Films with (0001) faces that contain oxygen: surface energy, mean nearest-neighbour distance and band gap

Logged here are 11 films with (0001) faces that contain oxygen with their surface energy, mean nearest-neighbour distance and band gap, computed at the PBEsol level using VASP 6.6.1.

| crystal | crystal structure | film | surface energy (J/m²) | mean nearest-neighbour distance (Å) | band gap (eV) |
|---|---|---|---|---|---|
| V2O3(0001) | R-3c | 4.7 Å | 1.883 | 1.8176 | 0.0 |
| Al2O3(0001) | R-3c | 13.0 Å | 1.810 | 1.8170 | 4.9 |
| GeO2(0001) | P3_121 | 5.7 Å | 1.728 | 1.6997 | 2.1 |
| TiNiO3(0001) | R-3 | 18.1 Å | 1.522 | 1.8903 | 0.0 |
| Sc2O3(0001) | R-3c | 7.1 Å | 1.239 | 2.0248 | 4.8 |
| Ga2O3(0001) | R-3c | 4.5 Å | 1.188 | 1.8257 | 2.4 |
| Ga3NO3(0001) | P6_3/m | 6.2 Å | 1.106 | 1.8004 | 1.7 |
| Gd2O3(0001) | P-3m1 | 11.7 Å | 0.865 | 2.2999 | 3.0 |
| Ce2O3(0001) | P-3m1 | 5.9 Å | 0.809 | 2.3558 | 0.0 |
| LiNbO3(0001) | R-3 | 14.2 Å | 0.280 | 1.9224 | 4.0 |
| TiOF(0001) | R-3m | 17.3 Å | 0.237 | 2.0872 | 0.0 |

No obvious pattern links the band gap of these crystals to their mean nearest-neighbour distance.